## Results: density and mean nearest-neighbour distance for crystals of space group Pmm2

I ran PET-MAD-S 1.6 calculations in UPET 0.3.1 for 9 crystals of space group Pmm2 and collected their density and mean nearest-neighbour distance in the table below. The mean atomic mass column comes straight from the formula, not from the calculations.

| crystal | density (g/cm³) | mean atomic mass (u) | mean nearest-neighbour distance (Å) |
|---|---|---|---|
| AlGaAsP | 3.891 | 50.65 | 2.40 |
| Zr2CdPbS6 | 4.356 | 69.44 | 2.51 |
| ZnGeSeS | 4.919 | 62.26 | 2.46 |
| AlCd2AgSe4 | 5.210 | 84.44 | 2.48 |
| Zn2Cd2TeSe2S | 5.343 | 84.15 | 2.50 |
| GaAgSO | 5.440 | 56.41 | 2.11 |
| TiVN2 | 5.783 | 31.71 | 2.09 |
| Sn4Te2SeS | 5.850 | 105.13 | 2.94 |
| Hf3SiO8 | 8.839 | 57.63 | 1.89 |

As a rule in this table, a larger mean nearest-neighbour distance goes together with a higher mean atomic mass. I note AlGaAsP against Hf3SiO8 as an exception: the mean nearest-neighbour distance is 2.40 Å vs. 1.89 Å, so the mean nearest-neighbour distance of AlGaAsP is larger, while its mean atomic mass, 50.65 u, is lower than the 57.63 u I get for Hf3SiO8. Sn4Te2SeS has the largest mean nearest-neighbour distance in the table, 2.94 Å, and Hf3SiO8 has the smallest mean nearest-neighbour distance, 1.89 Å.